**Density, lattice parameter c and mean nearest-neighbour distance for a set of crystals of space group C2/m that contain chlorine**

Below are density, lattice parameter c and mean nearest-neighbour distance for 11 crystals of space group C2/m that contain chlorine. These are calculated values, obtained with PET-OMAD-S+D3(BJ) in UPET 0.3.1. The mean atomic mass needs no calculation. It is fixed by the formula.

| crystal | density (g/cm³) | c (Å) | mean atomic mass (u) | mean nearest-neighbour distance (Å) |
|---|---|---|---|---|
| Mg3Bi2S2Cl8 | 4.036 | 8.658 | 55.91 | 2.579 |
| Cd3Bi2S2Cl8 | 4.972 | 8.945 | 73.53 | 2.593 |
| Li5AgCl6 | 3.029 | 6.210 | 29.61 | 2.501 |
| MgCdCl4 | 3.473 | 6.405 | 46.42 | 2.512 |
| Mg2ZnCl6 | 2.929 | 6.025 | 36.30 | 2.454 |
| AlCl3 | 2.622 | 5.989 | 33.33 | 2.312 |
| K2ICl | 2.941 | 8.008 | 60.14 | 3.166 |
| LiGaCl4 | 3.060 | 6.034 | 36.41 | 2.356 |
| CaMg2Cl6 | 2.464 | 6.032 | 33.49 | 2.500 |
| Zn3Bi2S2Cl8 | 4.754 | 8.817 | 64.12 | 2.525 |
| Mg2CdCl6 | 3.163 | 6.052 | 41.52 | 2.495 |

The largest mean nearest-neighbour distance is found for K2ICl, with 3.166 Å. The smallest is found for AlCl3, with 2.312 Å. Crystals with a larger mean nearest-neighbour distance mostly have a larger lattice parameter c as well. An exception: K2ICl has a larger mean nearest-neighbour distance than Zn3Bi2S2Cl8 (3.166 Å against 2.525 Å), yet its lattice parameter c of 8.008 Å is smaller than the 8.817 Å of Zn3Bi2S2Cl8. Zn3Bi2S2Cl8 and Mg2CdCl6 are close in mean nearest-neighbour distance (2.525 Å, 2.495 Å) but not in lattice parameter c (8.817 Å, 6.052 Å).